A comparison of band gap and effective electron mass across crystals that contain tellurium

Using LDA in CP2K 2026.2, I worked out the band gap and effective electron mass for 11 crystals that contain tellurium, and these calculated values make up the table below. With LDA, calculated band gaps tend to be smaller than the measured values.

| crystal | structure | band gap (eV) | electron mass (mₑ) |
|---|---|---|---|
| Mg5Te4S | R3m | 1.6 | 0.206 |
| Zn6Te5Se | P-4m2 | 1.2 | 0.089 |
| Sc3SbTe3Se3 | Pm | 0.6 | 0.775 |
| Zn5TeS4 | I-4m2 | 1.0 | 0.144 |
| MgCdTe2 | R3m | 1.3 | 0.097 |
| ZnCdHgTe3 | Imm2 | 0.3 | 0.030 |
| Mg3Te2Se | Imm2 | 1.9 | 0.159 |
| RbTe | Pbam | 0.8 | 0.766 |
| Mg3Zn5Te6Se2 | R3m | 0.8 | 0.157 |
| Cd4PbTe4Se | R3m | 0.5 | 0.172 |
| Bi4Te3S3 | Cm | 0.3 | 0.309 |

The effective electron mass is largest for Sc3SbTe3Se3, at 0.775 mₑ, and smallest for ZnCdHgTe3, at 0.030 mₑ. No clear trend links the band gap to the effective electron mass in this set of results. Mg3Te2Se (effective electron mass 0.159 mₑ) and Mg3Zn5Te6Se2 (effective electron mass 0.157 mₑ) are nearly identical in effective electron mass but not in band gap, which is 1.9 eV and 0.8 eV respectively. For the 4 crystals that contain zinc, the average effective electron mass comes to 0.105 mₑ, against 0.355 mₑ for the remaining crystals.